Computed estimated Vickers hardness and elastic constant C44 across crystals of space group R3 that contain nitrogen

This table summarizes estimated Vickers hardness and elastic constant C44 of 7 crystals of space group R3 that contain nitrogen, as computed at the PET-OMat-S level with UPET.

```
crystal     estimated Vickers hardness (GPa)  C44 (GPa)
Ge3Sn3N8                                8.45      51.66
Al5GaN6                                18.25     108.76
Si3Sn3N8                               12.16      71.94
AlGa5N6                                17.34     100.77
B6PN5                                  44.53     252.72
Si3Ge3N8                               18.41     108.41
Al2Ga3InN6                             15.41      89.89
```

The highest elastic constant C44 in the table belongs to B6PN5 (252.72 GPa), the lowest to Ge3Sn3N8 (51.66 GPa). Where the elastic constant C44 is higher, the estimated Vickers hardness is usually higher too. Compared with Si3Ge3N8, Al5GaN6 has a higher elastic constant C44 (108.76 GPa versus 108.41 GPa) and yet a lower estimated Vickers hardness (18.25 GPa versus 18.41 GPa).